**The volume per atom and density of crystals that contain oxygen**

Using the chgnet package at the CHGNet 0.3.0 level, the volume per atom and density were worked out for 16 crystals that contain oxygen, as the table shows. The column of mean atomic masses derived from the formulas, not from the calculations.

| crystal | mean atomic mass (u) | volume per atom (Å³) | density (g/cm³) |
|---|---|---|---|
| NbFePb2O6 (P4/mmm) | 65.9 | 13.3 | 8.2 |
| ZrHfO4 (P2_1) | 55.6 | 11.5 | 8.0 |
| AlBiO3 (P4mm) | 56.8 | 12.4 | 7.6 |
| La2LuAlO6 (P4/mmm) | 57.6 | 13.1 | 7.3 |
| Zr2HfTiO8 (Amm2) | 44.7 | 11.3 | 6.6 |
| Ba2TiRuO6 (P4/mmm) | 52.0 | 13.2 | 6.5 |
| SrRuO3 (Imma) | 47.3 | 12.6 | 6.3 |
| SiGe3O8 (Cmmm) | 31.2 | 9.3 | 5.6 |
| SrMnO3 (P6_3/mmc) | 38.1 | 12.3 | 5.2 |
| MgSn2O3 (P3m1) | 51.6 | 17.5 | 4.9 |
| MgZn3O4 (Pm) | 35.6 | 12.4 | 4.8 |
| VMnO3 (R3c) | 30.8 | 10.8 | 4.7 |
| TiFe2O5 (Cmcm) | 29.9 | 11.8 | 4.2 |
| Cu2P2O7 (C2/m) | 27.4 | 11.5 | 3.9 |
| AgNO3 (R-3c) | 34.0 | 14.6 | 3.9 |
| V5O12 (C2) | 26.3 | 14.9 | 2.9 |

The density ranged from 2.9 g/cm³ for V5O12 to 8.2 g/cm³ for NbFePb2O6. The density and the mean atomic mass tended to go up together in this table.

Not every pair followed this tendency. ZrHfO4 had the higher density (8.0 g/cm³ against 7.3 g/cm³ for La2LuAlO6), yet its mean atomic mass was lower: 55.6 u against 57.6 u. La2LuAlO6 was less dense than ZrHfO4 even though its atoms were heavier. The reason was space: each atom took up 13.1 Å³, against 11.5 Å³ in ZrHfO4. Since density is the mean atomic mass divided by the volume per atom, the extra room more than offset the extra mass.